**Calculated surface energy and band gap across films with (11-20) faces**

This table covers 16 films with (11-20) faces. Its columns show the surface energy and band gap. Each value is the result of a calculation with r2SCAN, done in the unnamed plane-wave code.

| crystal | crystal structure | film | surface energy (J/m²) | band gap (eV) |
|---|---|---|---|---|
| Al2O3(11-20) | R3m | 9.0 Å | 1.70 | 4.13 |
| Li2TaSbO6(11-20) | R-3 | 10.4 Å | 1.51 | 3.00 |
| Mg2CdHgTe4(11-20) | P3m1 | 4.6 Å | 0.24 | 2.61 |
| CuScO2(11-20) | P6_3/mmc | 8.0 Å | 1.23 | 2.45 |
| InP(11-20) | wurtzite | 10.4 Å | 0.65 | 1.66 |
| AlInP2(11-20) | P3m1 | 14.0 Å | 0.72 | 1.62 |
| AlIn4Sb3As2(11-20) | R3m | 4.5 Å | 0.41 | 1.60 |
| Al2SbP(11-20) | P3m1 | 6.1 Å | 0.65 | 0.84 |
| AlInSbN(11-20) | P3m1 | 7.7 Å | 0.17 | 0.20 |
| Zr2S(11-20) | CdI2 type | 14.1 Å | 1.74 | 0.00 |
| NiTe(11-20) | NiAs type | 7.9 Å | 0.46 | 0.00 |
| SiSn2C(11-20) | R3m | 5.8 Å | 0.78 | 0.00 |
| CuGeAsSe(11-20) | R3m | 5.9 Å | 0.57 | 0.00 |
| RhTe2(11-20) | CdI2 type | 9.8 Å | 0.83 | 0.00 |
| ZnNiSe2(11-20) | R-3m | 3.6 Å | 0.45 | 0.00 |
| NbS(11-20) | NiAs type | 9.8 Å | 1.13 | 0.00 |

The band gap and the surface energy vary here without a clear connection. The 3 crystals that contain oxygen have a mean band gap of 3.19 eV. The others average 0.66 eV.